Each row is one of 11 single layers that contain selenium, and the columns give the energy above the bulk, electron affinity and mean nearest-neighbour distance. The numbers are calculated, using rev-vdW-DF2 as implemented in VASP.

| crystal | energy above the bulk (J/m²) | electron affinity (eV) | mean nearest-neighbour distance (Å) |
|---|---|---|---|
| GeSn2Se6 | 0.304 | 5.667 | 2.654 |
| Hf2TeSe2S | 0.309 | 5.027 | 2.636 |
| Zr2Se3S | 0.327 | 5.375 | 2.626 |
| ZrTi2Sn2Se10 | 0.322 | 5.581 | 2.617 |
| Sn3Se2S4 | 0.287 | 5.444 | 2.616 |
| PtSn3Se8 | 0.322 | 5.071 | 2.609 |
| MgIn2Se4 | 0.248 | 4.796 | 2.596 |
| Mg2Al2Se5 | 0.252 | 3.794 | 2.475 |
| Pt3Se4S2 | 0.381 | 4.625 | 2.451 |
| W2SeS3 | 0.365 | 3.901 | 2.434 |
| CdPSe3 | 0.286 | 4.497 | 2.340 |

In general, a larger electron affinity comes with a larger mean nearest-neighbour distance in this table, with some exceptions. One pair that breaks the pattern is Sn3Se2S4 and Hf2TeSe2S. The electron affinity of Sn3Se2S4 is 5.444 eV and that of Hf2TeSe2S is 5.027 eV, yet the mean nearest-neighbour distance of Sn3Se2S4, 2.616 Å, is smaller than the 2.636 Å of Hf2TeSe2S. If you scan the electron affinity column, the top value belongs to GeSn2Se6 with 5.667 eV and the bottom value to Mg2Al2Se5 with 3.794 eV. Averaged over the 4 crystals that contain tin, the electron affinity is 5.441 eV. Over the remaining crystals it is 4.574 eV.